Transverse speed of sound, elastic constant C12 and elastic constant C44 across crystals that contain arsenic

I ran GFN1-xTB calculations in tblite 0.8.0 for 10 crystals that contain arsenic, and the table collects the resulting transverse speed of sound, elastic constant C12 and elastic constant C44.

| crystal | structure | transverse speed of sound (km/s) | C12 (GPa) | C44 (GPa) |
|---|---|---|---|---|
| In4AsP3 | R-3m | 2.653 | 49 | 93.0 |
| B5SbAs2P2 | R3m | 4.934 | 70 | 103.8 |
| Ga4SbAs3 | P6_3mc | 2.302 | 42 | 21.9 |
| Al4Ga3As7 | R3m | 2.555 | 44 | 25.6 |
| Al4SbAsP2 | P-42m | 2.629 | 50 | 23.9 |
| AlAs | Pa-3 | 2.854 | 43 | 35.0 |
| Al2Ga3As2P3 | R3m | 3.022 | 43 | 30.5 |
| Ga7As5P2 | R3m | 2.634 | 39 | 28.8 |
| GaAlAs2 | P3m1 | 2.566 | 46 | 23.8 |
| Ga2InAs3 | P6_3mc | 2.136 | 43 | 18.6 |

If you compare elastic constants C44 and transverse speeds of sound, the crystals with the higher elastic constants C44 mostly also have the higher transverse speeds of sound. The trend does not hold everywhere. In4AsP3 has a higher elastic constant C44 than Al2Ga3As2P3 (93.0 GPa vs. 30.5 GPa), and still its transverse speed of sound (2.653 km/s) is lower than that of Al2Ga3As2P3 (3.022 km/s).